Films with (11-20) faces compared by density of states near the Fermi level and work function

For 10 films with (11-20) faces, the table gives the density of states near the Fermi level and work function as calculated with LDA in CP2K 2026.2. All crystal structures are relaxed beforehand with PBE.

| crystal | crystal structure | film | DOS within 0.2 eV of the Fermi level (states/eV per atom) | work function (eV) |
|---|---|---|---|---|
| CoAgAs2(11-20) | P-3m1 | 7.6 Å | 0.78 | 4.995 |
| Ti4InSbC2(11-20) | P-6m2 | 8.0 Å | 0.65 | 3.965 |
| CoNiSi4(11-20) | R-3m | 7.6 Å | 0.45 | 5.129 |
| MoP(11-20) | WC type | 8.1 Å | 0.96 | 4.973 |
| CdSiAs2(11-20) | R3m | 6.2 Å | 0.60 | 5.153 |
| Si5Pb3(11-20) | R3m | 10.7 Å | 0.31 | 4.655 |
| CrNiTe2(11-20) | – | 8 Å, Te at the surface | 0.78 | 4.745 |
| Ti(11-20) | P6/mmm | 9.1 Å | 1.61 | 4.352 |
| Ni2SeS(11-20) | P-6m2 | 5.4 Å | 0.80 | 5.135 |
| Sb(11-20) | R-3m | 17.5 Å | 0.34 | 4.635 |

With 1.61 states/eV per atom, Ti(11-20) tops the table in density of states near the Fermi level, and Si5Pb3(11-20) comes last with 0.31 states/eV per atom. We find no clear connection between the density of states near the Fermi level and the work function of these crystals. Averaged over the 3 crystals that contain silicon, the density of states near the Fermi level is 0.45 states/eV per atom, compared with 0.85 states/eV per atom for the rest.